For 6 point defects in crystals that contain zinc, the substitution energy and distance to the site's neighbours were calculated with PBE+D3(BJ) using SIESTA, and the results are collected below.

```
crystal   crystal structure                      defect  substitution energy (eV)  mean distance to neighbours (Å)
ZnCd3O4               P-43m  Mg-doped, cell of 32 atoms                      -2.5                             2.00
ZnO               rock salt  Sb-doped, cell of 54 atoms                       3.4                             2.28
Mg3Zn5O8               Imm2  Cd-doped, cell of 32 atoms                       3.5                             2.18
MgZn5O6                P31m   F-doped, cell of 36 atoms                       0.2                             2.19
Mg3ZnO4               Pm-3m  Al-doped, cell of 32 atoms                      -1.3                             1.96
Zn3CdO4                 R3m  Al-doped, cell of 32 atoms                      -2.9                             1.84
```

The distance to the site's neighbours is usually larger where the substitution energy is higher. Cd-doped Mg3Zn5O8 runs against this trend: its substitution energy is higher than that of Sb-doped ZnO (3.5 eV against 3.4 eV), yet its distance to the site's neighbours is smaller (2.18 Å against 2.28 Å). The substitution energy is highest for Cd-doped Mg3Zn5O8, at 3.5 eV, and lowest for Al-doped Zn3CdO4, at -2.9 eV.